### Calculated mean nearest-neighbour distance and minimum direct gap of films that contain arsenic

The mean nearest-neighbour distance and minimum direct gap of 8 films that contain arsenic were calculated with PBE by means of VASP. The values are reported in the table below.

```
crystal             crystal structure                    film  mean nearest-neighbour distance (Å)  minimum direct gap (eV)
In2SbAs(100)                   Pmn2_1                   9.1 Å                                2.716                     0.73
Ga2In3As4P(100)                  Imm2                   8.4 Å                                2.537                     0.87
Ga2SbAs(11-20)                   P3m1                  10.6 Å                                2.523                     0.72
Cd2Si2BiAs3(11-20)                  –  8 Å, Bi at the surface                                2.460                     0.42
AlAs(110)                 zinc blende                   8.0 Å                                2.456                     1.67
Al2GaAs2P(010)                   Imm2                   6.0 Å                                2.418                     0.70
GaInAsN(11-20)                   P3m1                   7.6 Å                                2.097                     0.55
Al2GaAs2N(100)                   Imm2                   7.6 Å                                2.075                     1.34
```

Among the crystals listed, AlAs(110) has the largest minimum direct gap, at 1.67 eV, whereas the smallest minimum direct gap, 0.42 eV, belongs to Cd2Si2BiAs3(11-20). No clear relation between the minimum direct gap and the mean nearest-neighbour distance can be discerned in this table. Of the crystals listed, 3 contain aluminium. Their mean minimum direct gap is 1.24 eV, against 0.66 eV for the others.